Calculated density of states near the Fermi level, surface energy and mean nearest-neighbour distance of films that contain titanium

I used CP2K with LDA to calculate the density of states near the Fermi level, surface energy and mean nearest-neighbour distance of 11 films that contain titanium. The table collects the results.

```
crystal         crystal structure   film  DOS within 0.2 eV of the Fermi level (states/eV per atom)  surface energy (J/m²)  mean nearest-neighbour distance (Å)
Ti2N(001)                I4_1/amd  6.7 Å                                                       0.71                   2.35                                 2.02
TiSi2(001)                   Cmcm  5.4 Å                                                       0.49                   2.08                                 2.45
TiMo(010)                    Cmmm  9.3 Å                                                       1.07                   2.59                                 2.61
TiN(001)                rock salt  8.5 Å                                                       0.50                   1.82                                 2.01
TiNiSi2(100)               Pmn2_1  7.6 Å                                                       0.44                   1.78                                 2.35
ZrTiN(100)                 Pmn2_1  7.9 Å                                                       0.82                   2.72                                 2.03
TiGe2(010)                   Fddd  4.3 Å                                                       0.72                   1.77                                 2.58
TiNiSi4(11-20)               R-3m  3.6 Å                                                       0.49                   1.79                                 2.28
TiCu2(001)                   Cmcm  8.7 Å                                                       0.68                   1.99                                 2.52
Ti2C(001)                   Fd-3m  6.4 Å                                                       0.78                   2.36                                 2.05
TiSi(001)                    Pnma  7.5 Å                                                       1.01                   2.87                                 2.42
```

The surface energy tends to grow with the density of states near the Fermi level, with some exceptions. I note TiGe2(010) and TiSi2(001) as one departure from the rule. The density of states near the Fermi level of TiGe2(010) (0.72 states/eV per atom) is higher than that of TiSi2(001) (0.49 states/eV per atom), and still its surface energy, 1.77 J/m², is lower than 2.08 J/m². The density of states near the Fermi level of TiMo(010), 1.07 states/eV per atom, is the highest in the table, and that of TiNiSi2(100), 0.44 states/eV per atom, is the lowest.